Computed Drude plasma energy, elastic constant C44 and Debye temperature of crystals of two elements

Here are Drude plasma energy, elastic constant C44 and Debye temperature for 14 crystals of two elements. The calculations used PBEsol and were carried out in GPAW 26.7.0.

```
crystal	Drude plasma energy (eV)	C44 (GPa)	elastic Debye temperature (K)
SrTl (CsCl type)	5.5	27	160
LuAu (CsCl type)	5.9	49	207
YSe (rock salt)	6.6	14	282
MgAg (CsCl type)	8.5	56	290
NbMo (CsCl type)	8.5	67	396
FeCu (P4/mmm)	6.6	114	403
NbAl2 (P6/mmm)	4.8	90	465
FeCo (CsCl type)	6.4	150	515
HfN (rock salt)	9.3	123	517
Ni3Si (Cu3Au type)	1.8	147	579
TaC (rock salt)	8.3	180	585
HfB2 (P6/mmm)	4.7	277	725
MoB2 (P6/mmm)	8.3	165	770
YB2 (P6/mmm)	5.3	173	804
```

The Drude plasma energies and the elastic constants C44 in this table are not clearly related. The Drude plasma energy ranges from 1.8 eV for Ni3Si to 9.3 eV for HfN.